Films that contain silver: minimum direct gap, surface energy, ionisation energy and mean nearest-neighbour distance

All 18 films that contain silver in the table were run through the unnamed plane-wave code with HSE06 to obtain their minimum direct gap, surface energy, ionisation energy and mean nearest-neighbour distance.

| crystal | crystal structure | film | minimum direct gap (eV) | surface energy (J/m²) | ionisation energy (eV) | mean nearest-neighbour distance (Å) |
|---|---|---|---|---|---|---|
| Ag2SO3(001) | P2_1/c | 9.4 Å | 4.33 | 0.21 | 6.7 | 1.7633 |
| AlAgHg2S4(100) | I-42m | 5.8 Å | 3.18 | 0.36 | 7.0 | 2.3044 |
| Mg2AlAgS4(100) | I-42m | 8.5 Å | 2.62 | 0.87 | 6.9 | 2.2945 |
| SrAgBiSe3(010) | P2_1/m | 4.2 Å | 2.50 | 0.33 | 5.6 | 2.6999 |
| BeAg2SnS4(100) | I-4 | 14.1 Å | 2.48 | 0.71 | 6.0 | 2.2274 |
| Ag2GeTeS2(100) | Imm2 | 4.1 Å | 2.39 | 0.19 | 5.9 | 2.3155 |
| ZnGaAgSe3(010) | Cm | 10.0 Å | 2.33 | 0.26 | 6.2 | 2.4276 |
| Ag2SiTe3(010) | Cmc2_1 | 3.8 Å | 2.24 | 0.17 | 5.7 | 2.5327 |
| GaAg2BS4(100) | I-4 | 11.0 Å | 2.24 | 0.67 | 6.3 | 2.1216 |
| Ag2SiSe3(100) | Cmc2_1 | 12.0 Å | 2.19 | 0.08 | 6.0 | 2.3745 |
| Ag3AsS4(100) | Pmn2_1 | 15.5 Å | 2.17 | 0.23 | 6.4 | 2.3062 |
| InCdAgSe3(010) | Cm | 6.4 Å | 1.96 | 0.32 | 6.0 | 2.5671 |
| BaAgSeF(100) | P4/nmm | 6.5 Å | 1.81 | 0.59 | 4.0 | 2.5822 |
| Ag2SnSeS2(100) | Cmc2_1 | 18.3 Å | 1.55 | 0.12 | 5.9 | 2.4428 |
| Al2CuAgTe4(100) | I-42m | 9.1 Å | 1.50 | 0.74 | 5.6 | 2.5642 |
| In2CuAgTe2Se2(100) | C2 | 12.2 Å | 1.36 | 0.53 | 5.5 | 2.5594 |
| BaAgP(11-20) | P6_3/mmc | 4.4 Å | 1.16 | 0.67 | 3.3 | 2.7095 |
| Ag2SnTe2Se(010) | Cmc2_1 | 13.4 Å | 1.00 | 0.10 | 5.4 | 2.6799 |

On the whole, ionisation energy and mean nearest-neighbour distance move in opposite directions. Where the ionisation energy is higher, the mean nearest-neighbour distance is mostly smaller. Not every pair follows the tendency. The ionisation energy of AlAgHg2S4(100) is higher than that of GaAg2BS4(100) (7.0 eV versus 6.3 eV), while its mean nearest-neighbour distance of 2.3044 Å is larger than the 2.1216 Å of GaAg2BS4(100).